The table lists 6 crystals of space group R32 together with their mean nearest-neighbour distance, lattice parameter c and density, calculated with rSCAN in VASP 6.6.1.

```
crystal  mean nearest-neighbour distance (Å)  c (Å)  density (g/cm³)
TaNb2N3                                2.229   8.67            10.33
TaW2N3                                 2.196   8.61            15.83
TaMo2N3                                2.189   8.53            11.13
Ti2TaN3                                2.165   8.25             8.76
GeO2                                   1.737   8.32             3.07
SiO2                                   1.611   7.84             2.09
```

With respect to the lattice parameter c, the extremes are TaNb2N3 at 8.67 Å and SiO2 at 7.84 Å. Crystals with a larger lattice parameter c tend to have a larger mean nearest-neighbour distance as well. An exception is GeO2 compared with Ti2TaN3. Although GeO2 has the larger lattice parameter c, 8.32 Å against 8.25 Å, its mean nearest-neighbour distance of 1.737 Å is smaller than the 2.165 Å of Ti2TaN3.